### Computed density of states near the Fermi level and maximum shift of a host atom of point defects in crystals that contain sulfur

The density of states near the Fermi level and maximum shift of a host atom shown in the table for 7 point defects in crystals that contain sulfur are not measured but computed, using rev-vdW-DF2 as implemented in CP2K.

| crystal | crystal structure | defect | DOS within 0.4 eV of the Fermi level (states/eV per atom) | max. shift of a host atom (Å) |
|---|---|---|---|---|
| ZrSeS | P6_3mc | Se-on-Zr antisite, cell of 24 atoms | 0.236 | 0.19 |
| TaWS4 | P-6m2 | W vacancy, cell of 23 atoms | 0.638 | 0.09 |
| TaS2 | P6_3/mmc | H interstitial, cell of 25 atoms | 0.514 | 0.04 |
| ReMo3S8 | Pmm2 | S-on-Mo antisite (site 3 of 3), cell of 24 atoms | 0.405 | 0.06 |
| Sn2TeSe2S | Pm | S vacancy, cell of 23 atoms | 0.359 | 0.23 |
| HfWSe2S2 | P3m1 | Se vacancy (next to 3 W), cell of 23 atoms | 0.275 | 0.12 |
| HfNbS4 | P-3m1 | Hf vacancy, cell of 23 atoms | 0.658 | 0.02 |

As a tendency, the crystals whose density of states near the Fermi level is higher show a smaller maximum shift of a host atom, even if a few do not fit. Compare the W vacancy in TaWS4 with the H interstitial in TaS2: the W vacancy in TaWS4 has the higher density of states near the Fermi level, 0.638 states/eV per atom against 0.514 states/eV per atom, while its maximum shift of a host atom of 0.09 Å is larger than the 0.04 Å of the H interstitial in TaS2. The 3 crystals that contain selenium have a mean density of states near the Fermi level of 0.290 states/eV per atom, compared with 0.554 states/eV per atom for the remaining ones. The two ends of the table in density of states near the Fermi level are the Hf vacancy in HfNbS4, with 0.658 states/eV per atom, and the Se-on-Zr antisite in ZrSeS, with 0.236 states/eV per atom, the former having the highest density of states near the Fermi level and the latter the lowest density of states near the Fermi level.